Crystals that contain barium, computed density of states near the Fermi level and maximum atomic spin moment

This table holds calculated density of states near the Fermi level and maximum atomic spin moment for 7 crystals that contain barium. The calculations used LDA (VWN) as implemented in FLEUR MaX-R8.1. The crystal structures were relaxed beforehand with PBEsol. Mean atomic mass is taken from the formula, not from the calculations.

```
crystal      structure  DOS within 0.2 eV of the Fermi level (states/eV per atom)  max. spin moment of an atom (μB)  mean atomic mass (u)
BaRh2      cubic Laves                                                        1.4                             0.000                114.38
BaMn2As2        I4/mmm                                                        0.4                             3.006                 79.41
Ba2RuSnO6        Fm-3m                                                        0.5                             1.234                 59.04
Ba2NbRuO6       P4/mmm                                                        0.5                             0.001                 56.46
BaSrRu2O6        Fm-3m                                                        0.8                             0.594                 52.31
Ba2TiRuO6        Fm-3m                                                        0.5                             0.854                 51.96
BaYMn2O5        P4/mmm                                                        0.4                             3.160                 46.23
```

Of all entries, BaYMn2O5 shows the largest maximum atomic spin moment (3.160 μB) and BaRh2 the smallest maximum atomic spin moment (0.000 μB). Where the maximum atomic spin moment is larger, the density of states near the Fermi level is usually lower.

One case against the trend: for BaSrRu2O6 the maximum atomic spin moment is 0.594 μB and the density of states near the Fermi level is 0.8 states/eV per atom, for Ba2NbRuO6 the maximum atomic spin moment is 0.001 μB and the density of states near the Fermi level is 0.5 states/eV per atom. The larger maximum atomic spin moment here comes with the higher density of states near the Fermi level. Of the listed crystals, 4 contain ruthenium. Their mean maximum atomic spin moment is 0.671 μB, against 2.055 μB for the remainder.

The results do not establish that every crystal can be made. Some of them exist only on paper.